For 10 crystals of space group R32 we calculated the mean nearest-neighbour distance, maximum zone-centre phonon frequency without LO shift and minimum optical phonon frequency with MACE-MPA-0 in MACE, and the results are in the table below. The mean atomic mass is simply derived from the formula, so it does not depend on the calculations.

\begin{tabular}{lrrrr}
\hline
crystal & mean nearest-neighbour distance (Å) & mean atomic mass (u) & max. phonon at Γ, no LO shift (cm⁻¹) & min. optical phonon at Γ (cm⁻¹) \\
\hline
PtRh5B6 & 2.10 & 64.5 & 499.6 & 89 \\
CaHfAl2O6 & 1.95 & 36.9 & 776.8 & -208 \\
KLiNb2O6 & 2.10 & 32.8 & 864.6 & -222 \\
CaZrRu2O6 & 2.06 & 42.9 & 591.1 & -209 \\
SrGeS3 & 2.55 & 51.3 & 330.8 & 30 \\
LaSc2InO6 & 2.11 & 44.0 & 640.0 & -121 \\
LaIn2BiO6 & 2.20 & 67.4 & 587.9 & -145 \\
CaSc2NbO6 & 2.00 & 31.9 & 698.0 & -262 \\
Ba2Au3Bi3O8 & 2.37 & 101.3 & 399.1 & -210 \\
Li3GaO3 & 1.83 & 19.8 & 698.8 & -290 \\
\hline
\end{tabular}

On the whole, the mean atomic mass and the mean nearest-neighbour distance go up together: a higher mean atomic mass tends to come with a larger mean nearest-neighbour distance. LaIn2BiO6 and SrGeS3 do not follow this. The mean atomic mass of LaIn2BiO6 is higher (67.4 u versus 51.3 u), but its mean nearest-neighbour distance of 2.20 Å is smaller than the 2.55 Å of SrGeS3. The largest mean nearest-neighbour distance in the table belongs to SrGeS3 (2.55 Å), the smallest mean nearest-neighbour distance to Li3GaO3 (1.83 Å).

If you see a negative frequency in the phonon table, that is an imaginary mode, and it means the structure is not stable in the form given here.